**Maximum shift of a host atom and outward shift of the neighbours of point defects in crystals that contain cadmium**

I ran PET-OMat-S calculations in UPET 0.3.1 for 17 point defects in crystals that contain cadmium, and the table collects the resulting maximum shift of a host atom and outward shift of the neighbours.

\begin{tabular}{lrrrr}
\hline
crystal & crystal structure & defect & max. shift of a host atom (Å) & mean outward shift of neighbours (Å) \\
\hline
Na6CdCl8 & Fm-3m & Cd-on-Na antisite, cell of 30 atoms & 0.05 & 0.034 \\
Cd2Hg2SeS3 & R3m & Se-on-S antisite (site 2 of 3), cell of 32 atoms & 0.08 & 0.076 \\
ZnCdSe2 & P-4m2 & Zn vacancy, +3\% biaxial strain in the (001) plane, cell of 31 atoms & 0.11 & -0.066 \\
Li2CdAu & Heusler & Au-on-Li antisite, cell of 32 atoms & 0.12 & 0.100 \\
CdNiO2 & R-3m & O vacancy, cell of 31 atoms & 0.13 & -0.024 \\
CdZnS2 & P3m1 & Cd-on-Zn antisite (site 2 of 2), cell of 32 atoms & 0.14 & 0.138 \\
MgCd3SeS3 & R3m & Cd vacancy (next to 1 S and 3 Se), cell of 31 atoms & 0.16 & -0.111 \\
CdO & rock salt & Cd vacancy, cell of 31 atoms & 0.17 & 0.166 \\
Zn3Cd4SeS6 & R3m & Cd vacancy (site 2 of 4), cell of 41 atoms & 0.17 & -0.163 \\
SrCd2SbP & P3m1 & Sb-on-Cd antisite (4-fold site), cell of 30 atoms & 0.21 & 0.120 \\
BaCd2P2 & P-3m1 & Cd-on-P antisite, cell of 30 atoms & 0.22 & 0.160 \\
Cd4Te2SeS & P3m1 & Cd vacancy (next to 4 Te), cell of 31 atoms & 0.26 & -0.234 \\
Zn2CdO3 & P3m1 & O vacancy (site 5 of 6), cell of 47 atoms & 0.30 & -0.089 \\
CdMoSiO6 & P312 & O vacancy, cell of 26 atoms & 0.45 & 0.261 \\
Cd8Au5 & I-43m & Au vacancy (12-fold site), cell of 25 atoms & 0.70 & 0.001 \\
MgCdS2 & P3m1 & S vacancy (next to 3 Cd and 1 Mg), cell of 35 atoms & 1.15 & -0.090 \\
HgCdSe2 & P3m1 & Se vacancy (next to 1 Cd and 3 Hg), cell of 35 atoms & 1.82 & -0.112 \\
\hline
\end{tabular}

The O vacancy in CdMoSiO6 has the largest outward shift of the neighbours, at 0.261 Å, while the Cd vacancy in Cd4Te2SeS has the smallest, at -0.234 Å. For these crystals, knowing the maximum shift of a host atom does not help much in guessing the outward shift of the neighbours.